This table brings together 11 crystals of space group P-3m1 and their mean nearest-neighbour distance and formation energy. The numbers come from MACE-MPA-0 calculations run in MACE.

```
crystal      mean nearest-neighbour distance (Å)  formation energy (eV/atom)
RbNa2                                      3.927                       0.048
Pb3SeS2                                    3.033                      −0.552
FePtSe2                                    2.572                      −0.047
Ni6Cu2AuSn3                                2.571                      −0.126
Co2Ru3                                     2.418                       0.549
VMnP2                                      2.323                      −0.661
ZrHfNbN3                                   2.244                      −1.522
TiMoN2                                     2.142                      −0.962
Ti5NbN6                                    2.122                      −1.653
AlAu2BiO4                                  2.094                      −1.212
AlMoN2                                     2.073                      −0.672
```

Looking down the formation energy column, the largest value belongs to Co2Ru3 (0.549 eV/atom) and the smallest to Ti5NbN6 (−1.653 eV/atom). If you sort the crystals by formation energy, the mean nearest-neighbour distance generally climbs along with it, if not at every single step.

Co2Ru3 goes against this: its formation energy is higher than that of Pb3SeS2 (0.549 eV/atom against −0.552 eV/atom), yet its mean nearest-neighbour distance is smaller (2.418 Å against 3.033 Å). Comparing AlMoN2 with ZrHfNbN3 gives a further exception. Although AlMoN2 has the higher formation energy of the two (−0.672 eV/atom versus −1.522 eV/atom), its mean nearest-neighbour distance is smaller: 2.073 Å for AlMoN2 and 2.244 Å for ZrHfNbN3. The 4 crystals that contain nitrogen have a mean formation energy of −1.202 eV/atom. The others average −0.286 eV/atom.